Maximum atomic spin moment and distance to the site's neighbours calculated for point defects in crystals that contain iron

For 11 point defects in crystals that contain iron we have calculated the maximum atomic spin moment and distance to the site's neighbours with r2SCAN, using the unnamed plane-wave code, and the results are collected in the following table.

```
crystal     crystal structure                      defect  max. spin moment of an atom (μB)  mean distance to neighbours (Å)
FeNiPt2                P4/mmm  Mn-doped, cell of 32 atoms                              3.99                             2.72
MnAl2FeRh4             P4/mmm  Co-doped, cell of 32 atoms                              3.92                             2.59
NaFeO2                   R-3m   P-doped, cell of 28 atoms                              3.89                             2.23
FeCo2Ge               Heusler  Sb-doped, cell of 32 atoms                              3.18                             2.54
FeCo2Si               Heusler  Pt-doped, cell of 32 atoms                              3.16                             2.53
Fe2As                  P4/nmm  Mn-doped, cell of 24 atoms                              3.09                             2.59
Fe                        fcc                    6.25% Co                              2.92                             2.57
Fe2CoGe                 F-43m  Ni-doped, cell of 32 atoms                              2.86                             2.45
Fe11Si5                 Pm-3m                       5% Sb                              2.75                             2.52
ThFe2             cubic Laves                    12.5% Hf                              2.51                             3.07
FeGe2                  I4/mcm  Sn-doped, cell of 24 atoms                              2.16                             2.97
```

The distance to the site's neighbours spans a range from 2.23 Å for P-doped NaFeO2 up to 3.07 Å for ThFe2 with 12.5% Hf. One looks in vain here for a clear link between the distance to the site's neighbours and the maximum atomic spin moment. In distance to the site's neighbours, Co-doped MnAl2FeRh4 and Fe with 6.25% Co are almost alike, at 2.59 Å and 2.57 Å. In maximum atomic spin moment they are not: Co-doped MnAl2FeRh4 has 3.92 μB, Fe with 6.25% Co has 2.92 μB.